## Density of states near the Fermi level and surface energy of films with (11-20) faces

The table below lists the density of states near the Fermi level and surface energy of 10 films with (11-20) faces, calculated with PBE in FLEUR MaX-R8.1.

```json
[
  {"crystal": "Ir(11-20)", "crystal structure": "hcp", "film": "5.5 Å", "DOS within 0.2 eV of the Fermi level (states/eV per atom)": 1.672, "surface energy (J/m²)": 2.923},
  {"crystal": "RhRu(11-20)", "crystal structure": "R-3m", "film": "8.1 Å", "DOS within 0.2 eV of the Fermi level (states/eV per atom)": 1.521, "surface energy (J/m²)": 2.655},
  {"crystal": "FeNi(11-20)", "crystal structure": "R-3m", "film": "8.8 Å", "DOS within 0.2 eV of the Fermi level (states/eV per atom)": 1.041, "surface energy (J/m²)": 2.234},
  {"crystal": "Ni(11-20)", "crystal structure": "hcp", "film": "7.5 Å", "DOS within 0.2 eV of the Fermi level (states/eV per atom)": 1.671, "surface energy (J/m²)": 2.209},
  {"crystal": "PdPt(11-20)", "crystal structure": "R-3m", "film": "9.8 Å", "DOS within 0.2 eV of the Fermi level (states/eV per atom)": 1.967, "surface energy (J/m²)": 1.776},
  {"crystal": "WN(11-20)", "crystal structure": "WC type", "film": "8.6 Å", "DOS within 0.2 eV of the Fermi level (states/eV per atom)": 0.535, "surface energy (J/m²)": 1.659},
  {"crystal": "AgPt(11-20)", "crystal structure": "WC type", "film": "7.0 Å", "DOS within 0.2 eV of the Fermi level (states/eV per atom)": 0.590, "surface energy (J/m²)": 1.354},
  {"crystal": "CuAuSn2(11-20)", "crystal structure": "P-3m1", "film": "6.5 Å", "DOS within 0.2 eV of the Fermi level (states/eV per atom)": 0.594, "surface energy (J/m²)": 0.707},
  {"crystal": "PdBi(11-20)", "crystal structure": "NiAs type", "film": "13.0 Å", "DOS within 0.2 eV of the Fermi level (states/eV per atom)": 0.569, "surface energy (J/m²)": 0.661},
  {"crystal": "InAgAu3(11-20)", "crystal structure": "P3m1", "film": "4.6 Å", "DOS within 0.2 eV of the Fermi level (states/eV per atom)": 0.280, "surface energy (J/m²)": 0.629}
]
```

The highest density of states near the Fermi level in the table, 1.967 states/eV per atom, is found for PdPt(11-20). At the other end, InAgAu3(11-20) has the lowest density of states near the Fermi level, 0.280 states/eV per atom. Where the density of states near the Fermi level is higher, the surface energy is usually higher too. The trend has exceptions. PdPt(11-20) has a higher density of states near the Fermi level than RhRu(11-20) (1.967 states/eV per atom against 1.521 states/eV per atom), yet its surface energy, 1.776 J/m², is lower than that of RhRu(11-20), 2.655 J/m².